We calculated the maximum atomic spin moment and mean nearest-neighbour distance of 16 crystals that contain nickel with rVV10, using VASP. The table shows the results. The mean atomic mass was not calculated with the method above. It follows from the chemical formula.

\begin{tabular}{lrrr}
\hline
crystal & max. spin moment of an atom (μB) & mean atomic mass (u) & mean nearest-neighbour distance (Å) \\
\hline
FeNiH4O4 (P2/m) & 3.64 & 18.3 & 1.21 \\
MnCoNiPb (F-43m) & 3.50 & 94.9 & 2.69 \\
MnCoNiSn (F-43m) & 3.40 & 72.8 & 2.63 \\
MnCoNiGe (F-43m) & 3.25 & 61.3 & 2.52 \\
MnCoNiSi (F-43m) & 3.12 & 50.2 & 2.46 \\
MnCoNi2B2 (Fmm2) & 1.99 & 42.1 & 2.14 \\
NiCuH4O4 (P-1) & 1.62 & 19.0 & 1.19 \\
NiH2O2 (P-3m1) & 1.61 & 18.5 & 1.20 \\
NiH2O2 (C2/m) & 1.59 & 18.5 & 1.20 \\
NiO (rock salt) & 1.49 & 37.3 & 2.12 \\
CdNiCl4 (C2/m) & 1.47 & 52.2 & 2.48 \\
InCo2Ni (I4/mmm) & 1.44 & 72.8 & 2.63 \\
NiPS3 (C2/m) & 1.15 & 37.2 & 2.14 \\
CoNi2PtB2 (Fmm2) & 0.90 & 65.5 & 2.18 \\
Al4CoNi3 (P4/mmm) & 0.65 & 42.9 & 2.50 \\
NiPS4 (C2/m) & 0.54 & 36.3 & 2.11 \\
\hline
\end{tabular}

Comparing the maximum atomic spin moment with the mean nearest-neighbour distance across the table reveals no clear pattern. FeNiH4O4 has the largest maximum atomic spin moment in the table, 3.64 μB, and NiPS4 has the smallest, 0.54 μB.